Calculated densities of states near the Fermi level of crystals of three elements

The following table holds calculated values. It gives the densities of states near the Fermi level for 16 crystals of three elements. The calculations used PBE in CP2K. The geometries come from an earlier relaxation with PBEsol, a separate method. Mean atomic mass comes directly from the formula. The calculations do not produce it.

| crystal | structure | mean atomic mass (u) | DOS within 0.2 eV of the Fermi level (states/eV per atom) |
|---|---|---|---|
| CoAg2Sn | Heusler | 98 | 1.23 |
| CsCuCl3 | P6_3/mmc | 61 | 1.07 |
| AlCuRu2 | Pmn2_1 | 73 | 0.92 |
| Mn2CoNi | P4/mmm | 57 | 0.71 |
| Hf2TaN3 | P-6m2 | 97 | 0.58 |
| CsCrCl3 | P6_3/mmc | 58 | 0.55 |
| Fe3NiB4 | Imm2 | 34 | 0.47 |
| Co4Si3Ge | Pm | 49 | 0.43 |
| Sr2MoO4 | I4/mmm | 48 | 0.35 |
| Ta2Nb2C3 | R3m | 83 | 0.33 |
| BaNbS3 | P6_3/mmc | 65 | 0.32 |
| Li2PdSb | F-43m | 61 | 0.31 |
| TiTa2Si6 | C222 | 64 | 0.23 |
| GeSn3C2 | P3m1 | 75 | 0.22 |
| CoNiSi4 | R-3m | 38 | 0.18 |
| Hf3C2N | Immm | 96 | 0.18 |

3 crystals in the table contain carbon. Their mean density of states near the Fermi level is 0.24 states/eV per atom. The mean for the other crystals is 0.57 states/eV per atom. Sorting these crystals by density of states near the Fermi level gives no clear pattern in the mean atomic mass.